# Table of electron affinity and minimum direct gap for films that contain magnesium

Calculations with PBEsol in the unnamed plane-wave code yield the electron affinity and minimum direct gap of 10 films that contain magnesium, which the table collects.

| crystal | crystal structure | film | electron affinity (eV) | minimum direct gap (eV) |
|---|---|---|---|---|
| La2MgHfO6(11-20) | R-3 | 11.4 Å | 2.034 | 3.9 |
| Mg2SnS3(010) | Immm | 5.5 Å | 2.868 | 2.4 |
| MgCd3Te4(11-20) | R3m | 4.6 Å | 3.328 | 2.2 |
| MgTa2O6(010) | Pmn2_1 | 11.0 Å | 3.639 | 3.6 |
| Mg2Zn2CdTe5(010) | Imm2 | 6.7 Å | 3.649 | 1.9 |
| Mg4ZnO5(100) | C2/m | 4.3 Å | 3.826 | 0.6 |
| MgCdS2(11-20) | P3m1 | 8.1 Å | 3.873 | 2.5 |
| MgGaInO4(11-20) | R3m | 6.7 Å | 4.285 | 1.9 |
| Mg2TaN3(010) | C2/m | 13.9 Å | 4.347 | 0.3 |
| MgNiO3(0001) | R-3 | 13.5 Å | 6.389 | 0.7 |

As a tendency, the electron affinity is smaller in those crystals whose minimum direct gap is larger. MgTa2O6(010) and Mg2SnS3(010) go against this tendency: MgTa2O6(010) has the larger minimum direct gap of the two (3.6 eV against 2.4 eV), yet its electron affinity, 3.639 eV, is larger than that of Mg2SnS3(010), 2.868 eV. Of the crystals in the table, La2MgHfO6(11-20) has the largest minimum direct gap, 3.9 eV, and Mg2TaN3(010) the smallest minimum direct gap, 0.3 eV.